For 12 magnesium vacancies I have put together the outward shift of the neighbours and maximum shift of a host atom below. None of these numbers are measured. They come from PET-OMat-S calculations run in UPET.

| crystal | crystal structure | defect | mean outward shift of neighbours (Å) | max. shift of a host atom (Å) |
|---|---|---|---|---|
| MgO | wurtzite | Mg vacancy, cell of 35 atoms | 0.20 | 0.27 |
| MgZnCdO3 | Cm | Mg vacancy, +1% biaxial strain in the (11-20) plane, cell of 23 atoms | 0.16 | 0.17 |
| MgF2 | P4_2/mnm | Mg vacancy, −1.6% biaxial strain in the (001) plane, cell of 23 atoms | 0.15 | 0.17 |
| Mg3ZnO4 | R-3m | Mg vacancy (site 1 of 2), cell of 31 atoms | 0.13 | 0.16 |
| Mg2SiO4 | spinel | Mg vacancy, cell of 27 atoms | 0.10 | 0.14 |
| Mg7Te6Se | R-3m | Mg vacancy (site 4 of 4), cell of 41 atoms | 0.02 | 0.09 |
| MgCd2SeS2 | Cm | Mg vacancy, −2.4% biaxial strain in the (11-20) plane, cell of 23 atoms | 0.00 | 0.27 |
| LaMgGa | P-62m | Mg vacancy, cell of 26 atoms | 0.00 | 0.18 |
| MgSe | zinc blende | Mg vacancy, cell of 31 atoms | −0.02 | 0.03 |
| Mg5Hg3 | P6_3/mcm | Mg vacancy (5-fold site), cell of 31 atoms | −0.07 | 0.19 |
| MgTe | wurtzite | Mg vacancy, cell of 35 atoms | −0.16 | 0.17 |
| Mg2CdHgTe4 | Pm | Mg vacancy (site 1 of 2), cell of 31 atoms | −0.21 | 0.30 |

The maximum shift of a host atom does not follow the outward shift of the neighbours in any obvious way in this set. If you separate out the 3 crystals that contain tellurium, their mean outward shift of the neighbours is −0.12 Å, compared with 0.07 Å for the rest.